## Computed work function, mean nearest-neighbour distance and surface energy of films that contain magnesium

All values in the following table come from LDA calculations in VASP and give the work function, mean nearest-neighbour distance and surface energy of 6 films that contain magnesium.

```
crystal        crystal structure   film  work function (eV)  mean nearest-neighbour distance (Å)  surface energy (J/m²)
MgTiB4(11-20)             P6/mmm  9.0 Å                4.69                                1.908                  3.724
MgB2(11-20)               P6/mmm  9.1 Å                4.66                                1.913                  2.749
MgAg2(001)                  Immm  8.8 Å                4.52                                2.765                  1.413
LaMgSi(110)               I4_1md  7.7 Å                3.58                                2.701                  1.090
LuMg3(111)            Cu3Au type  5.2 Å                3.88                                3.038                  0.924
LiMg2Sn(010)                  Cm  8.1 Å                3.76                                2.869                  0.596
```

The surface energy and the work function broadly move together here, with a higher surface energy typically paired with a larger work function. The tendency does not hold for LaMgSi(110) and LuMg3(111). Although the surface energy of LaMgSi(110) is higher (1.090 J/m² against 0.924 J/m²), its work function is smaller than that of LuMg3(111) (3.58 eV against 3.88 eV). MgTiB4(11-20) shows the largest work function in this set, 4.69 eV, and LaMgSi(110) the smallest, 3.58 eV.